Table of volume per atom, band gap and longitudinal speed of sound for crystals that contain oxygen

We calculate the volume per atom, band gap and longitudinal speed of sound of 13 crystals that contain oxygen. We use PBEsol and run the calculations in GPAW 26.7.0. The table below shows the results. The column of mean atomic mass needs no calculation. The formula determines it.

| crystal | mean atomic mass (u) | volume per atom (Å³) | band gap (eV) | longitudinal speed of sound (km/s) |
|---|---|---|---|---|
| Hf2GeSnO8 (Cmmm) | 56.36 | 11.68 | 1.904 | 6.7 |
| Hf2GeSnO8 (Immm) | 56.36 | 11.69 | 1.938 | 6.6 |
| BaSrHfTiO6 (I-4) | 54.73 | 13.15 | 2.541 | 6.6 |
| BaSrHfTiO6 (F-43m) | 54.73 | 13.18 | 2.471 | 6.8 |
| Sr3ZnO4 (Pm-3m) | 49.03 | 15.41 | 0.000 | 5.9 |
| LuYSc2O6 (R3) | 44.98 | 13.13 | 4.131 | 6.5 |
| Si2As2O (Cmc2_1) | 44.40 | 19.76 | 0.986 | 4.4 |
| SiGeSn2O8 (Imm2) | 38.84 | 10.41 | 1.657 | 7.5 |
| Y2VAsO8 (I-4m2) | 35.97 | 13.08 | 3.427 | 6.8 |
| SnSiO4 (I4_1md) | 35.13 | 10.03 | 2.382 | 7.8 |
| K2O (antifluorite) | 31.40 | 21.17 | 1.884 | 4.5 |
| Ti2N2O (Cmc2_1) | 27.95 | 16.29 | 2.124 | 6.9 |
| Si2GeO6 (Cm) | 24.98 | 8.83 | 3.961 | 9.1 |

The table shows a trend. The volume per atom is usually smaller in crystals whose longitudinal speed of sound is higher. An exception is Ti2N2O against Hf2GeSnO8 (Immm). Its longitudinal speed of sound is higher (6.9 km/s against 6.6 km/s), yet its volume per atom is larger (16.29 Å³ against 11.69 Å³). As a rule, PBEsol underestimates band gaps compared with measurement.